Crystals of the Cu3Au type: volume per atom, Poisson's ratio and elastic constant C12

For 15 crystals of the Cu3Au type, the volume per atom, Poisson's ratio and elastic constant C12 were calculated at the PET-OMat-S level in UPET 0.3.1. The results are tabulated below.

| crystal | volume per atom (Å³) | Poisson's ratio | C12 (GPa) |
|---|---|---|---|
| La3Sn | 32.04 | 0.29 | 33.5 |
| LaTl3 | 29.52 | 0.31 | 34.6 |
| YAu3 | 20.71 | 0.45 | 99.4 |
| VAu3 | 17.53 | 0.45 | 116.2 |
| Au3Pd | 17.20 | 0.42 | 135.0 |
| ZnAu3 | 17.18 | 0.43 | 119.7 |
| Ti3Au | 16.86 | 0.40 | 117.4 |
| Pt3Sn | 16.72 | 0.37 | 165.5 |
| Pd3Sn | 16.48 | 0.33 | 118.6 |
| Pd3Ge | 15.18 | 0.35 | 143.0 |
| NbIr3 | 15.16 | 0.23 | 197.9 |
| Cu3Au | 13.38 | 0.37 | 125.6 |
| Zn3Ni | 13.13 | 0.36 | 103.0 |
| TaCo3 | 12.01 | 0.27 | 176.2 |
| Ni3Pd | 12.00 | 0.31 | 153.9 |

A higher elastic constant C12 mostly went together with a smaller volume per atom. The trend did not hold for Au3Pd compared with Zn3Ni. Although Au3Pd had the higher elastic constant C12 (135.0 GPa versus 103.0 GPa), its volume per atom (17.20 Å³) was larger than that of Zn3Ni (13.13 Å³). The tendency likewise did not hold for Pt3Sn and Cu3Au. The elastic constant C12 of Pt3Sn was higher at 165.5 GPa, compared with 125.6 GPa for Cu3Au, while its volume per atom was larger, at 16.72 Å³ compared with 13.38 Å³. The upper end of the volume per atom range was 32.04 Å³, for La3Sn. The lower end was 12.00 Å³, for Ni3Pd.